A computational survey of minimum direct gap and ionisation energy in films that contain silver

I calculated the minimum direct gap and ionisation energy of 10 films that contain silver with PBE in Quantum ESPRESSO and list the results in the table below.

| crystal | crystal structure | film | minimum direct gap (eV) | ionisation energy (eV) |
|---|---|---|---|---|
| Ag2Te(010) | P2_1/c | 9.1 Å | 0.59 | 4.7 |
| Li2AgBr3(010) | C2/m | 12.0 Å | 2.63 | 5.9 |
| AlAgO2(11-20) | R-3m | 7.3 Å | 1.39 | 5.2 |
| AgSnSe2(11-20) | R-3m | 8.1 Å | 0.64 | 5.0 |
| NaAgO(110) | half-Heusler | 6.0 Å | 0.46 | 4.0 |
| Cu3Ag2BrCl4(11-20) | R3m | 3.9 Å | 1.06 | 4.9 |
| Ag2IBr(100) | P4/nmm | 4.3 Å | 1.97 | 5.7 |
| CsAgCl2(001) | Cmcm | 11.6 Å | 2.72 | 5.5 |
| Ag2O(111) | Pn-3m | 5.6 Å | 0.69 | 5.4 |
| AlGaAg2O4(11-20) | P-3m1 | 7.4 Å | 1.02 | 5.3 |

A larger minimum direct gap mostly goes along with a higher ionisation energy in this set. An exception: AlAgO2(11-20) has a larger minimum direct gap than Ag2O(111) (1.39 eV against 0.69 eV), yet its ionisation energy of 5.2 eV is lower than the 5.4 eV of Ag2O(111). I find a mean ionisation energy of 5.5 eV for the 3 crystals that contain bromine, and of 5.0 eV for all others.